Density, refractive index at 589 nm and volume per atom of crystals of space group I-42d that contain phosphorus

For 8 crystals of space group I-42d that contain phosphorus, the density, refractive index at 589 nm and volume per atom given below were calculated with r2SCAN, using VASP.

```
crystal  density (g/cm³)  refractive index at 589 nm  volume per atom (Å³)
BeGeP2               3.4                         3.5                  17.5
CdGeP2               4.6                         4.4                  22.5
MgPbP2               4.6                         3.2                  26.4
GeSnP2               4.6                         3.2                  22.7
MgSiP2               2.3                         3.2                  20.8
MgGeP2               3.0                         3.5                  22.0
CuGeP2               4.4                         1.9                  18.6
ZnSnP2               4.5                         4.0                  22.6
```

The refractive index at 589 nm ranges from 1.9 for CuGeP2 to 4.4 for CdGeP2. No clear relation between the density and the refractive index at 589 nm is apparent in the table.